What you see in the table are the net spin moments per atom of 17 crystals that contain lead, calculated with PBE using GPAW. The crystal structures were relaxed beforehand with PBEsol, and these calculations start from those structures. The column with the mean atomic mass needs no calculation at all. You can read it off the formula.

```
crystal            structure  net moment per atom (μB)  mean atomic mass (u)
TiNbPb2O6             P4/mmm                      0.00                 65.12
Mn4Pb4As3P              Pmm2                      0.00                108.69
VPb2SbO6                Amm2                      0.15                 68.31
VPbO3                   P4mm                      0.20                 61.23
RuPbO3      cubic perovskite                      0.29                 71.25
TiMnPb2O6             P4/mmm                      0.30                 61.32
V3Mn3Pb2               P-6m2                      0.32                 91.50
HfFePb                 P-62m                      0.42                147.18
TaFePb2O6              Fm-3m                      0.50                 74.72
FePb3S4                 Cmmm                      0.50                100.71
CrPb2TeSe2              P3m1                      0.53                125.32
FePb2TeSe2              P3m1                      0.62                125.96
NbCrPb                 P-62m                      0.67                117.37
Fe2SnPb                P-6m2                      0.95                109.40
MnAgPtPb               F-43m                      1.06                141.27
MnAgPtPb               P-43m                      1.07                141.27
MnCoPb          half-Heusler                      1.16                107.02
```

- The mean atomic mass and the net spin moment per atom mostly go up together here. Where the mean atomic mass is higher, the net spin moment per atom is usually larger too.
- HfFePb and MnCoPb go against the trend. HfFePb has the higher mean atomic mass of the two (147.18 u versus 107.02 u), but its net spin moment per atom of 0.42 μB is smaller than the 1.16 μB we get for MnCoPb.
- For the 6 crystals that contain oxygen, the net spin moment per atom averages 0.24 μB, compared with 0.66 μB for the remaining ones.
- Take Mn4Pb4As3P and Fe2SnPb, with mean atomic mass values of 108.69 u and 109.40 u. Those are nearly the same, but the net spin moment per atom comes out as 0.00 μB for Mn4Pb4As3P and 0.95 μB for Fe2SnPb.